### Formation energy and net spin moment per atom across crystals that contain oxygen

For 9 crystals that contain oxygen, the formation energy and net spin moment per atom were computed at the LDA level with VASP 6.6.1. The table gives the results.

```
crystal     structure  formation energy (eV/atom)  net moment per atom (μB)
BaSr2Co3O6         C2                     −1.9806                       0.7
Y2MnNiO6        P-3m1                     −2.7150                       0.4
Mg4CdNiO6        P2/m                     −2.3654                       0.2
SrGdCuO4         I4mm                     −2.6147                       1.0
Zn4CdCoO6          R3                     −1.4357                       0.3
Y2MnRuO6        Fm-3m                     −2.4610                       0.4
Sr3MgIrO6        R-3c                     −2.6713                       0.1
CdCuW2O8           P2                     −2.0137                       0.1
CrHO2            Cmcm                     −1.8493                       0.8
```

Crystals that contain cadmium (3 in the table) reach a mean net spin moment per atom of 0.2 μB, compared with 0.6 μB for the rest. Across the table, the net spin moment per atom and the formation energy vary without a clear connection. Calculations of this kind do not show whether all of these crystals can be made. Some exist only on paper.